# Computed density of states near the Fermi level, change in volume per atom and distance to the site's neighbours of point defects in crystals that contain germanium

This entry collects the density of states near the Fermi level, change in volume per atom and distance to the site's neighbours of 6 point defects in crystals that contain germanium. All values come from r2SCAN+D3(BJ) calculations run in the unnamed code.

```
crystal	crystal structure	defect	DOS within 0.4 eV of the Fermi level (states/eV per atom)	change in volume (%)	mean distance to neighbours (Å)
Si2GeC	Pmn2_1	25% B	0.1	2.3	2.00
GeSeS	P-3m1	7.14% In	0.2	1.2	2.67
BaMgAgGe2	I-4m2	Zn-doped, cell of 45 atoms	0.3	0.1	2.70
Ti2SiGe	Pmmm	Al-doped, −1.2% biaxial strain in the (100) plane, cell of 32 atoms	0.6	0.4	2.74
TiSiGe	Fdd2	12.5% Zr	0.3	2.2	2.78
Mo3Ge	Pm-3n	4.17% W	0.5	0.1	2.85
```

No crystal here exceeds Al-doped Ti2SiGe in density of states near the Fermi level, and none falls below Si2GeC with 25% B, whose value of 0.1 states/eV per atom compares with 0.6 states/eV per atom for Al-doped Ti2SiGe. There is a broad tendency for the density of states near the Fermi level to follow the distance to the site's neighbours, so that a larger distance to the site's neighbours mostly comes with a higher density of states near the Fermi level. Not every pair follows it, however. For TiSiGe with 12.5% Zr the distance to the site's neighbours is 2.78 Å and for Al-doped Ti2SiGe it is 2.74 Å, so TiSiGe with 12.5% Zr has the larger distance to the site's neighbours, but its density of states near the Fermi level of 0.3 states/eV per atom is lower than the 0.6 states/eV per atom found for Al-doped Ti2SiGe.